**The maximum zone-centre phonon frequency without LO shift, Young's modulus, bulk modulus and formation energy of crystals that contain germanium from calculation**

Calculated values of maximum zone-centre phonon frequency without LO shift, Young's modulus, bulk modulus and formation energy for 8 crystals that contain germanium are collected in the table. All calculations used SevenNet-l3i5 and were run in SevenNet.

```
crystal       structure  max. phonon at Γ, no LO shift (cm⁻¹)  Young's modulus (GPa)  bulk modulus (GPa)  formation energy (eV/atom)
In2GeSnO6            R3                                   578                  116.9              124.63                     −1.4247
La3ScGe3          P-6m2                                   227                   58.4               51.30                     −0.7725
Hf3Co2Ge3          Cmcm                                   280                  118.8              158.26                     −0.6834
Ni5Pt3Si5Ge3         Pm                                   382                  119.1              158.91                     −0.5055
NiPdSiGe         Pmn2_1                                   364                   93.4              144.55                     −0.4228
CoNiSiGe         Pmn2_1                                   386                  126.5              165.70                     −0.3998
W2MoSi5Ge            Cm                                   468                  245.7              211.08                     −0.3322
Co4SiGe3             R3                                   366                  150.4              165.34                     −0.3273
```

- Co4SiGe3 has the highest formation energy in the table, at −0.3273 eV/atom, and In2GeSnO6 the lowest, at −1.4247 eV/atom.
- Crystals with a higher bulk modulus tend to have a higher formation energy as well.
- One departure from this trend concerns In2GeSnO6 and La3ScGe3. Although the bulk modulus of In2GeSnO6 is higher (124.63 GPa versus 51.30 GPa), its formation energy is lower (−1.4247 eV/atom versus −0.7725 eV/atom).

Some of the crystals considered exist only on paper, and calculations of this kind cannot show whether all of them can be made.